# Outward shift of the neighbours and maximum shift of a host atom of point defects in crystals that contain mercury

The table lists the outward shift of the neighbours and maximum shift of a host atom of 8 point defects in crystals that contain mercury. All values were calculated with PBEsol in the unnamed code.

```
crystal        crystal structure                                             defect  mean outward shift of neighbours (Å)  max. shift of a host atom (Å)
Cd3Hg3Te3Se2S                 Cm  Te-on-Hg antisite (site 2 of 2), cell of 36 atoms                                   0.1                          0.307
ScZrHg6                    P-6m2  Sc-on-Hg antisite (site 1 of 2), cell of 24 atoms                                   0.0                          0.177
ZnCd2Hg2S5                    Cm  Cd-on-Hg antisite (site 1 of 2), cell of 50 atoms                                   0.0                          0.025
Cd3Hg2S5                     R3m         Cd vacancy (site 3 of 3), cell of 29 atoms                                  -0.1                          0.231
Zn3Hg2S5                     R3m          S vacancy (site 2 of 5), cell of 29 atoms                                  -0.2                          0.589
ZnCd5Hg2Se8                   Cm         Se vacancy (site 2 of 8), cell of 31 atoms                                  -0.2                          1.228
CdHg4S5                    I-4m2          S vacancy (site 3 of 3), cell of 29 atoms                                  -0.3                          0.865
Zn3CdHg3Te7                  R3m         Te vacancy (site 2 of 7), cell of 41 atoms                                  -0.5                          0.962
```

The Se vacancy in ZnCd5Hg2Se8 has the largest maximum shift of a host atom here, 1.228 Å. The Cd-on-Hg antisite in ZnCd2Hg2S5 has the smallest, 0.025 Å. The outward shift of the neighbours and the maximum shift of a host atom tend to move in opposite directions. A larger outward shift of the neighbours mostly comes with a smaller maximum shift of a host atom. Compare the Te-on-Hg antisite in Cd3Hg3Te3Se2S with the Sc-on-Hg antisite in ScZrHg6. The outward shift of the neighbours of the Te-on-Hg antisite in Cd3Hg3Te3Se2S is larger, 0.1 Å against 0.0 Å. But the maximum shift of a host atom of the Te-on-Hg antisite in Cd3Hg3Te3Se2S is larger, 0.307 Å against 0.177 Å.